Results for films with (001) faces: minimum direct gap, electron affinity, surface energy and ionisation energy

The table lists minimum direct gap, electron affinity, surface energy and ionisation energy for 10 films with (001) faces, calculated with r2SCAN in VASP 6.6.1.

| crystal | crystal structure | film | minimum direct gap (eV) | electron affinity (eV) | surface energy (J/m²) | ionisation energy (eV) |
|---|---|---|---|---|---|---|
| ZnSb(001) | Pbca | 12.1 Å | 0.9 | 4.21 | 0.37 | 4.701 |
| HfTiO4(001) | C2/m | 13.1 Å | 3.7 | 3.39 | 0.68 | 7.005 |
| SnTe(001) | rock salt | 6.3 Å | 0.8 | 3.24 | 0.14 | 4.079 |
| HfO2(001) | Pbca | 15.2 Å | 4.2 | 3.32 | 1.89 | 7.567 |
| ZnF2(001) | rutile | 7.8 Å | 4.3 | 3.52 | 0.88 | 7.696 |
| CdO(001) | P4_2/mnm | 3.6 Å | 1.6 | 4.56 | 0.98 | 6.127 |
| Th2CeO6(001) | Immm | 5.8 Å | 1.7 | 2.52 | 1.47 | 4.244 |
| RuS2(001) | Pa-3 | 11.2 Å | 1.2 | 4.05 | 1.26 | 5.161 |
| GaAs(001) | Pa-3 | 10.6 Å | 0.9 | 4.14 | 0.54 | 5.024 |
| Al2Si2O7(001) | C2/c | 8.8 Å | 5.5 | 1.53 | 1.64 | 6.984 |

With 1.89 J/m², HfO2(001) tops the table in surface energy. At the bottom is SnTe(001), with 0.14 J/m². A larger minimum direct gap mostly goes with a higher surface energy. Compared with RuS2(001), HfTiO4(001) has a larger minimum direct gap (3.7 eV, 1.2 eV) and still a lower surface energy (0.68 J/m², 1.26 J/m²). ZnF2(001) is another exception: its minimum direct gap is larger than that of Th2CeO6(001) (4.3 eV against 1.7 eV), yet its surface energy is lower (0.88 J/m² against 1.47 J/m²). The 5 crystals that contain oxygen have a mean surface energy of 1.33 J/m², the others one of 0.64 J/m².